A table of crystals of two elements with their formation energy, density and volume per atom

For 15 crystals of two elements, the formation energy, density and volume per atom were calculated with RPBE, using SIESTA, and are collected in the table that follows.

| crystal | formation energy (eV/atom) | density (g/cm³) | volume per atom (Å³) |
|---|---|---|---|
| Mg5Cd (P-62m) | -0.052 | 2.85 | 22.757 |
| GaAs (rock salt) | -0.031 | 5.82 | 20.634 |
| Hf2Pd (I4/mmm) | -0.507 | 12.79 | 20.050 |
| AgAu3 (Cu3Au type) | -0.046 | 15.37 | 18.872 |
| TiGe (rock salt) | -0.410 | 5.46 | 18.325 |
| Ta2Co (antifluorite) | 0.307 | 13.13 | 17.740 |
| Al11In (Amm2) | 0.069 | 3.25 | 17.503 |
| LiAg2 (P-62m) | -0.169 | 7.17 | 17.185 |
| ReMo3 (Pm-3n) | 0.009 | 12.31 | 15.990 |
| V2Co (antifluorite) | 0.401 | 6.10 | 14.600 |
| ScN (P6_3/mmc) | -1.916 | 3.54 | 13.846 |
| TaMn2 (P6_3/mmc) | -0.193 | 12.01 | 13.405 |
| Al2Co (CdI2 type) | -0.229 | 4.73 | 13.215 |
| SiC (C2/c) | 0.458 | 2.97 | 11.194 |
| CO2 (I-42d) | -0.794 | 3.04 | 8.024 |

No clear tendency links the density with the formation energy in this set of crystals. The highest formation energy in the table belongs to SiC (0.458 eV/atom), the lowest to ScN (-1.916 eV/atom).